**Crystals of space group R3m compared by mean nearest-neighbour distance and density of states near the Fermi level**

The table below gives the mean nearest-neighbour distance and density of states near the Fermi level of 12 crystals of space group R3m, calculated with rev-vdW-DF2 in VASP.

<table>
<tr><th>crystal</th><th>mean nearest-neighbour distance (Å)</th><th>DOS within 0.2 eV of the Fermi level (states/eV per atom)</th></tr>
<tr><td>SiC</td><td>1.8167</td><td>0.21</td></tr>
<tr><td>HfSnPbC</td><td>2.3549</td><td>0.28</td></tr>
<tr><td>Al4GeC2</td><td>2.1349</td><td>0.27</td></tr>
<tr><td>Zr2Si3GeC4</td><td>2.0131</td><td>0.19</td></tr>
<tr><td>NbSe2</td><td>2.6068</td><td>0.71</td></tr>
<tr><td>GaB3As2N2</td><td>1.7570</td><td>0.03</td></tr>
<tr><td>GePbBiAs</td><td>2.6777</td><td>0.37</td></tr>
<tr><td>Ge3C2</td><td>1.9902</td><td>0.19</td></tr>
<tr><td>SnB4C2</td><td>1.7602</td><td>0.17</td></tr>
<tr><td>Ga3BiTe4Se2</td><td>2.8100</td><td>0.31</td></tr>
<tr><td>CrPI</td><td>2.5000</td><td>0.62</td></tr>
<tr><td>TaSnPbC</td><td>2.3211</td><td>0.60</td></tr>
</table>

If we sort the table by density of states near the Fermi level, NbSe2 comes out on top with 0.71 states/eV per atom and GaB3As2N2 at the bottom with 0.03 states/eV per atom. In most cases, going to a crystal with a larger mean nearest-neighbour distance also brings a higher density of states near the Fermi level. Ga3BiTe4Se2 and CrPI run against this: Ga3BiTe4Se2 has the larger mean nearest-neighbour distance (2.8100 Å against 2.5000 Å), yet its density of states near the Fermi level is lower (0.31 states/eV per atom against 0.62 states/eV per atom). The mean nearest-neighbour distance hardly differs between HfSnPbC (2.3549 Å) and TaSnPbC (2.3211 Å). The density of states near the Fermi level, on the other hand, does: 0.28 states/eV per atom against 0.60 states/eV per atom.